All values in the table were calculated with PBEsol using GPAW. They cover the ionisation energy, electron affinity, minimum direct gap and mean nearest-neighbour distance of 14 films with (100) faces.

| crystal | crystal structure | film | ionisation energy (eV) | electron affinity (eV) | minimum direct gap (eV) | mean nearest-neighbour distance (Å) |
|---|---|---|---|---|---|---|
| SiO2(100) | rutile | 14.7 Å | 8.5 | 3.977 | 4.56 | 1.757 |
| ZrTiO4(100) | C2 | 4.9 Å | 7.9 | 4.042 | 3.95 | 1.871 |
| ZrO2(100) | P4_2/mnm | 9.7 Å | 7.6 | 3.606 | 3.98 | 1.999 |
| ZnCl2(100) | Pna2_1 | 9.6 Å | 7.1 | 3.890 | 3.23 | 2.197 |
| SrCa2F6(100) | I4/mmm | 5.9 Å | 6.4 | 1.015 | 5.38 | 2.335 |
| YClO(100) | P4/nmm | 9.7 Å | 5.9 | 1.591 | 4.64 | 2.407 |
| Zn2HgSeS2(100) | Imm2 | 7.9 Å | 5.8 | 4.214 | 1.54 | 2.336 |
| BPS4(100) | I-4 | 13.2 Å | 5.6 | 3.423 | 2.18 | 1.940 |
| NaLiGa2Te4(100) | I-4 | 16.9 Å | 5.4 | 3.870 | 1.51 | 2.663 |
| BaAl2Te4(100) | I422 | 4.2 Å | 5.3 | 3.220 | 2.13 | 2.760 |
| ZnCd2Te3(100) | I-4m2 | 9.0 Å | 5.2 | 3.718 | 1.49 | 2.681 |
| BaHfTe3(100) | Pnma | 16.1 Å | 5.2 | 4.450 | 0.70 | 2.901 |
| LiSbTe2(100) | P-42_1m | 14.6 Å | 4.9 | 4.426 | 0.75 | 2.881 |
| BaSeS3(100) | P2_1/m | 16.3 Å | 4.8 | 3.713 | 1.07 | 2.398 |

Across the table, the mean nearest-neighbour distance largely falls as the ionisation energy rises. Compare BaAl2Te4(100) and BaSeS3(100): ionisation energy 5.3 eV and 4.8 eV, mean nearest-neighbour distance 2.760 Å and 2.398 Å. Despite the higher ionisation energy, BaAl2Te4(100) has the larger mean nearest-neighbour distance. The mean nearest-neighbour distance ranges from 1.757 Å for SiO2(100) to 2.901 Å for BaHfTe3(100).